Computed shear modulus, longitudinal speed of sound and lattice parameter a for crystals with the half-Heusler structure

Listed below are 9 crystals with the half-Heusler structure with their shear modulus, longitudinal speed of sound and lattice parameter a, all calculated with PBEsol using Quantum ESPRESSO 7.5.

```
crystal,shear modulus (GPa),longitudinal speed of sound (km/s),a (Å)
BaSrSn,11.84,3.1,8.119
BaSrGe,11.44,3.1,7.763
BaSrSi,12.34,3.4,7.723
LiAgTe,15.53,3.4,6.503
NbInPt,65.90,4.8,6.192
ZrCoSb,86.08,5.7,6.025
VOsSb,53.45,4.9,6.016
ZnAlAu,16.50,3.8,5.986
HfCoSi,51.03,5.0,5.721
```

The values of lattice parameter a span from 8.119 Å for BaSrSn down to 5.721 Å for HfCoSi. A larger lattice parameter a mostly goes with a lower longitudinal speed of sound in this table. Compared with ZnAlAu, ZrCoSb goes against the tendency. Its lattice parameter a is larger (6.025 Å against 5.986 Å), but its longitudinal speed of sound is higher (5.7 km/s against 3.8 km/s). The mean lattice parameter a is 7.868 Å for the 3 crystals that contain barium and 6.074 Å for the others.